### Calculated defect formation energy, maximum shift of a host atom and maximum gap near the Fermi level for point defects in crystals that contain tin

The table lists defect formation energy, maximum shift of a host atom and maximum gap near the Fermi level for 9 point defects in crystals that contain tin, calculated at the r2SCAN level with VASP.

```
crystal     crystal structure                                                     defect  defect formation energy (eV)  max. shift of a host atom (Å)  max. gap near the Fermi level (eV)
GeSnSeS                   R3m                          Se interstitial, cell of 29 atoms                         1.358                           1.02                                 0.3
Si5SnC6                    C2                           C interstitial, cell of 37 atoms                         5.698                           0.65                                 0.9
SnS2                    Fd-3m                                S vacancy, cell of 23 atoms                         1.579                           0.55                                 0.2
Si3GeSn2N8                 Pm                           H interstitial, cell of 29 atoms                         0.499                           0.52                                 0.6
ZrSnS4                     Pc                         S-on-Sn antisite, cell of 24 atoms                         2.538                           0.32                                 0.9
Si7SnC8                    Pm                 Si vacancy (site 1 of 7), cell of 31 atoms                         7.413                           0.31                                 1.2
GeSn3O8                  Pmmm                  O vacancy (site 3 of 4), cell of 23 atoms                         4.611                           0.31                                 1.2
Sn4Se3S5                  R3m  S-on-Sn antisite (next to 3 S and 3 Se), cell of 24 atoms                         3.066                           0.12                                 1.0
Cs2SnI6                 Fm-3m                          Ne interstitial, cell of 37 atoms                         0.321                           0.04                                 2.3
```

The maximum gap near the Fermi level of the Ne interstitial in Cs2SnI6, 2.3 eV, is the largest maximum gap near the Fermi level listed, while that of the S vacancy in SnS2, 0.2 eV, is the smallest maximum gap near the Fermi level. In general, the maximum gap near the Fermi level is smaller where the maximum shift of a host atom is larger. Compare the C interstitial in Si5SnC6 with the H interstitial in Si3GeSn2N8: the maximum shift of a host atom is 0.65 Å against 0.52 Å, while the maximum gap near the Fermi level is 0.9 eV against 0.6 eV, so the maximum gap near the Fermi level of the C interstitial in Si5SnC6 is larger despite its larger maximum shift of a host atom. The mean maximum gap near the Fermi level is 0.6 eV for the 4 crystals that contain sulfur and 1.2 eV for all others.

The energies refer to neutral defects and to atoms taken from or returned to the pure elements.